For 10 crystals that contain carbon, formation energy and volume per atom were calculated with PET-OMat-S in UPET and are given in the table.

```
crystal              formation energy (eV/atom)  volume per atom (Å³)
ZrV2CN2 (P3m1)                           −0.976                10.080
Ta4P3C (Pm-3m)                           −0.243                15.033
Cu2C (antifluorite)                       0.886                10.249
Si7C (R-3m)                               0.418                18.690
ZrHfC2 (R-3m)                            −0.959                12.792
Si2PbC3 (Imm2)                            0.376                12.706
Au6TeC (P-6m2)                            0.751                19.894
SiC (C2)                                  0.447                10.855
Li6TeC (P-6m2)                           −0.133                15.493
HfTaCN (R3m)                             −1.168                11.525
```

In this set, volume per atom and formation energy appeared unrelated. Of the crystals listed, Au6TeC had the largest volume per atom, 19.894 Å³, and ZrV2CN2 the smallest volume per atom, 10.080 Å³.